Each row of the table is one of 15 films that contain barium, and the columns give the minimum direct gap, ionisation energy and electron affinity. These values were obtained by calculation with HSE06 in VASP 6.6.1. The structures used here were relaxed beforehand with PBE, another method.

\begin{tabular}{lrrrrr}
\hline
crystal & crystal structure & film & minimum direct gap (eV) & ionisation energy (eV) & electron affinity (eV) \\
\hline
BaF2(111) & fluorite & 10.9 Å & 7.78 & 8.78 & 1.0 \\
BaHCl(100) & P4/nmm & 6.6 Å & 4.58 & 5.33 & 1.1 \\
Ba2LaNbO6(010) & C2/m & 12.3 Å & 3.65 & 5.89 & 2.2 \\
Ba2TiO4(001) & I4/mmm & 13.5 Å & 3.27 & 4.15 & 1.0 \\
Ba2S3(110) & I4\_1md & 8.6 Å & 3.11 & 4.74 & 1.6 \\
BaS(110) & rock salt & 11.4 Å & 2.55 & 4.31 & 1.8 \\
BaTe(110) & rock salt & 10.0 Å & 2.55 & 4.55 & 2.2 \\
BaZrS3(100) & Pnma & 10.8 Å & 1.83 & 6.34 & 4.5 \\
Ba2ScTaS6(11-20) & R-3 & 10.6 Å & 1.66 & 6.37 & 4.7 \\
Ba2Te3(110) & I4\_1md & 9.4 Å & 1.59 & 4.83 & 3.2 \\
BaCd2As2(10-11) & P-3m1 & 3.5 Å & 1.55 & 4.25 & 2.7 \\
BaCd2TeC(11-20) & P3m1 & 8.8 Å & 1.20 & 4.19 & 3.0 \\
Ba3Zn2As4(010) & C2/m & 9.0 Å & 0.75 & 3.24 & 2.7 \\
BaCaMg4N4(110) & – & 11 Å, Ca at the surface & 0.64 & 3.84 & 3.2 \\
BaSrMg4N4(110) & – & 11 Å, Sr at the surface & 0.49 & 3.46 & 3.0 \\
\hline
\end{tabular}

As a rough rule, crystals with a larger minimum direct gap also tend to have a higher ionisation energy. The trend breaks for Ba2TiO4(001) and Ba2Te3(110): Ba2TiO4(001) has a larger minimum direct gap (3.27 eV, against 1.59 eV for Ba2Te3(110)), but the ionisation energy of Ba2TiO4(001) is lower, at 4.15 eV against 4.83 eV. Of all the crystals listed, BaF2(111) has the highest ionisation energy and Ba3Zn2As4(010) the lowest ionisation energy, with 8.78 eV and 3.24 eV.